This table holds calculated longitudinal speed of sound, elastic constant C44, elastic constant C12 and density for 12 crystals that contain indium. The calculations used PBE and were run in VASP.

```
crystal     structure  longitudinal speed of sound (km/s)  C44 (GPa)  C12 (GPa)  density (g/cm³)
Sc2InN3         P-3m1                                7.73      92.04        103            5.675
AlInO3       P6_3/mmc                                7.32     110.85        136            5.603
InAlN2            R3m                                6.85      61.45         93            5.322
Sc3InB          Pm-3m                                6.01      50.51         37            4.191
In2O3            R-3c                                5.75      56.23        133            6.945
ScInPd2       Heusler                                4.43      60.50        106            8.653
In2AsP          P-4m2                                4.25      36.22         23            4.969
Al2GaInSb4      P-4m2                                4.09      32.61         18            4.761
SrIn2SbP       P6_3mc                                3.78      23.15         22            5.032
LiInS          P4/mmm                                3.74       9.31         13            3.814
In5Sb2As2P        R3m                                3.54      20.08         41            5.237
InBi         wurtzite                                2.69      11.22         24            6.695
```

Where the elastic constant C44 is higher, the longitudinal speed of sound is mostly higher too. An exception to this is ScInPd2. Its elastic constant C44 (60.50 GPa) is higher than that of Sc3InB (50.51 GPa), yet its longitudinal speed of sound (4.43 km/s) is lower than the 6.01 km/s of Sc3InB.

These results say nothing about whether every crystal here can be made. Some are known only from calculations.